All ionisation energy and band gap values in the following table come from PBEsol+D3(BJ) calculations in GPAW. The table covers 13 films that contain selenium. I took crystal structures that had already been relaxed with PBE.

```
crystal          crystal structure                    film  ionisation energy (eV)  band gap (eV)
MgZnSeS(11-20)                P3m1                   4.1 Å                    6.40          3.184
ZnBeSe2(110)                 I-42d                   9.7 Å                    5.87          2.558
Zn2SeS(11-20)                 P3m1                   5.9 Å                    6.06          2.351
ZnSe(110)              zinc blende                   6.1 Å                    5.76          1.934
LiInSe2(010)                Pna2_1                  17.1 Å                    6.04          1.653
BiSeCl(010)                   Pnma                   6.2 Å                    5.48          1.473
Cd3TeSeS(11-20)               P3m1                   6.6 Å                    5.63          1.444
InCuSe2(110)                 I-42d                   4.2 Å                    5.33          1.165
BiSbSe3(100)                  Pnma                   5.8 Å                    5.29          0.902
InAuTeSe(11-20)                R3m                   9.1 Å                    5.25          0.681
Hg3TeSe2(110)                    –  7 Å, Se at the surface                    5.42          0.513
Te5Se(100)                      P2                  11.6 Å                    4.91          0.307
SnSe2(001)                   Fd-3m                  11.1 Å                    5.50          0.211
```

Of all entries, MgZnSeS(11-20) has the largest band gap, at 3.184 eV, and SnSe2(001) the smallest, at 0.211 eV. A larger band gap tends to come with a higher ionisation energy here, although the pattern is not strict.

Among the exceptions I count BiSbSe3(100) and SnSe2(001). Here the crystal with the larger band gap, BiSbSe3(100) (0.902 eV against 0.211 eV), has the lower ionisation energy (5.29 eV against 5.50 eV). A mean band gap of 2.507 eV holds for the 4 crystals that contain zinc, and one of 0.928 eV for all others.